# Calculated minimum optical phonon frequency, maximum zone-centre phonon frequency without LO shift and volume per atom for crystals that contain zinc

The table lists minimum optical phonon frequency, maximum zone-centre phonon frequency without LO shift and volume per atom for 12 crystals that contain zinc, all calculated with PBE in VASP 6.6.1.

| crystal | min. optical phonon at Γ (cm⁻¹) | max. phonon at Γ, no LO shift (cm⁻¹) | volume per atom (Å³) |
|---|---|---|---|
| ZrZnSeC (P3m1) | 74 | 720.6 | 20.03 |
| ZnAlInS4 (R3m) | 57 | 441.6 | 20.94 |
| CaZn3S4 (Amm2) | 34 | 347.2 | 23.81 |
| CaZn2HgS4 (P3m1) | 12 | 345.2 | 24.35 |
| ZnSiSe3 (R3c) | 60 | 330.3 | 21.00 |
| ScZn2CuSe4 (I-42m) | 59 | 271.3 | 24.26 |
| Nb3ZnNi (I4mm) | 99 | 245.6 | 15.98 |
| ZnHg2Te2S (P3m1) | 19 | 237.3 | 31.12 |
| MgZn3Se4 (Pm-3m) | 30 | 224.8 | 19.76 |
| ZnCd2HgSe4 (P3m1) | 22 | 206.1 | 28.49 |
| ZnGaCu2 (P4/mmm) | 92 | 203.5 | 13.45 |
| ZnCd2HgTe4 (P3m1) | 19 | 171.6 | 34.71 |

On the whole, crystals with a larger volume per atom have a lower minimum optical phonon frequency, though not without exception. The trend fails for ZnSiSe3 and MgZn3Se4. Although the volume per atom of ZnSiSe3 is larger (21.00 Å³, against 19.76 Å³), its minimum optical phonon frequency is higher, at 60 cm⁻¹ against 30 cm⁻¹.

PBE generally overestimates volumes a little. Densities are therefore slightly underestimated.